The table lists 10 crystals that contain arsenic with their mean nearest-neighbour distance, formation energy and density, calculated with PET-OMat-S in UPET. Unlike the other columns, the mean atomic mass comes directly from the formula, not from the calculations.

```
crystal        structure  mean nearest-neighbour distance (Å)  mean atomic mass (u)  formation energy (eV/atom)  density (g/cm³)
Ca6As3Br2Cl         P31m                               2.8854                    55                     −1.6148             2.89
Al5GaSb4AsP           Pm                               2.5436                    66                     −0.2422             4.05
Li3Sc2AlAs3I3       P31m                               2.6591                    62                     −0.9244             4.11
Al6BiSbAs4          C222                               2.5424                    66                     −0.2890             4.20
Ga2In3AsP4          Imm2                               2.4898                    68                     −0.2752             4.59
Ga3AsPN             P3m1                               2.1983                    55                     −0.1706             4.89
YAl2Ga4AsN8        I-4m2                               1.9691                    38                     −0.5577             4.96
Cu6SbAsSe8          Amm2                               2.4305                    76                     −0.1181             5.53
Ru6GeAs             R-3m                               2.5132                    94                      0.1938            10.92
Ir6GeAs             R-3m                               2.5432                   163                      0.3126            17.69
```

Ir6GeAs has the highest formation energy in the table, 0.3126 eV/atom, and Ca6As3Br2Cl the lowest, −1.6148 eV/atom. Crystals with a higher density mostly have a higher formation energy as well. The tendency does not hold for YAl2Ga4AsN8 and Al5GaSb4AsP. Although YAl2Ga4AsN8 has the higher density, 4.96 g/cm³ compared with 4.05 g/cm³, its formation energy of −0.5577 eV/atom is lower than the −0.2422 eV/atom of Al5GaSb4AsP.